This table lists maximum shift of a host atom and outward shift of the neighbours for 13 point defects in crystals that contain oxygen. All values were calculated with MACE-MPA-0+D3(BJ) in MACE 0.3.16.

| crystal | crystal structure | defect | max. shift of a host atom (Å) | mean outward shift of neighbours (Å) |
|---|---|---|---|---|
| LaTa2AlO8 | C2 | O vacancy (site 2 of 4), cell of 35 atoms | 0.96 | 0.22 |
| In2O3 | Ia-3 | In vacancy (site 2 of 2), cell of 39 atoms | 0.22 | 0.21 |
| ScNbPb2O6 | Amm2 | Pb vacancy, cell of 29 atoms | 0.28 | 0.21 |
| TiSiO4 | Cmmm | Si vacancy, cell of 23 atoms | 0.42 | 0.20 |
| YNbO4 | C2/c | Y vacancy, cell of 23 atoms | 0.40 | 0.18 |
| LiInO2 | P4/nmm | In-on-Li antisite, +1.5% biaxial strain in the (001) plane, cell of 32 atoms | 0.21 | 0.10 |
| SrTiO3 | cubic perovskite | Sr vacancy, cell of 34 atoms | 0.10 | 0.09 |
| MgZnCd2O4 | R3m | Cd vacancy (site 2 of 2), cell of 31 atoms | 0.18 | 0.02 |
| MgV2O6 | Amm2 | O vacancy (2-fold site), cell of 35 atoms | 0.48 | 0.02 |
| MgZnO2 | P3m1 | O vacancy (next to 1 Mg and 3 Zn), cell of 35 atoms | 0.66 | −0.09 |
| LaZnPO | P4/nmm | P vacancy, −2.4% biaxial strain in the (001) plane, cell of 31 atoms | 0.20 | −0.20 |
| Sr2PdO3 | Immm | O vacancy (next to 2 Pd), cell of 29 atoms | 0.21 | −0.21 |
| SiO2 | P4_12_12 | O vacancy, cell of 23 atoms | 1.04 | −0.29 |

The outward shift of the neighbours ranges from −0.29 Å for the O vacancy in SiO2 to 0.22 Å for the O vacancy in LaTa2AlO8. Knowing the outward shift of the neighbours of a crystal here says little about its maximum shift of a host atom. The mean outward shift of the neighbours is −0.09 Å for the 3 crystals that contain zinc. For the remaining crystals it is 0.07 Å.